Calculated surface energy, density of states near the Fermi level, mean nearest-neighbour distance and work function of films that contain nickel

The following table summarises calculated surface energy, density of states near the Fermi level, mean nearest-neighbour distance and work function for 8 films that contain nickel, obtained with PBE in Quantum ESPRESSO 7.5.

\begin{tabular}{lrrrrrr}
\hline
crystal & crystal structure & film & surface energy (J/m²) & DOS within 0.2 eV of the Fermi level (states/eV per atom) & mean nearest-neighbour distance (Å) & work function (eV) \\
\hline
In4NiAg(100) & I422 & 13.6 Å & 0.509 & 0.5 & 2.73 & 3.950 \\
Zr2HfAl3Ni3(010) & Amm2 & 5.9 Å & 2.117 & 1.0 & 2.54 & 3.643 \\
CoNiCuIr(110) & Pmm2 & 8.5 Å & 1.873 & 1.2 & 2.52 & 5.128 \\
NiRu(10-10) & R-3m & 6.0 Å & 2.506 & 1.8 & 2.50 & 4.785 \\
NiIrGe2(100) & Pmn2\_1 & 5.4 Å & 1.515 & 0.5 & 2.41 & 4.644 \\
NiPdSi(110) & half-Heusler & 9.8 Å & 1.254 & 0.5 & 2.36 & 4.855 \\
ScNi2Si2(100) & I4/mmm & 3.8 Å & 1.757 & 0.7 & 2.31 & 4.498 \\
Co2NiSi6(101) & I4/mmm & 14.8 Å & 1.567 & 0.3 & 2.30 & 4.878 \\
\hline
\end{tabular}

Of the crystals listed, NiRu(10-10) has the highest surface energy (2.506 J/m²), while the lowest surface energy belongs to In4NiAg(100) (0.509 J/m²). In these crystals, a higher density of states near the Fermi level generally goes along with a higher surface energy. Comparing In4NiAg(100) with Co2NiSi6(101) shows a departure from the tendency: In4NiAg(100) has the higher density of states near the Fermi level (0.5 states/eV per atom versus 0.3 states/eV per atom) but the lower surface energy (0.509 J/m² versus 1.567 J/m²).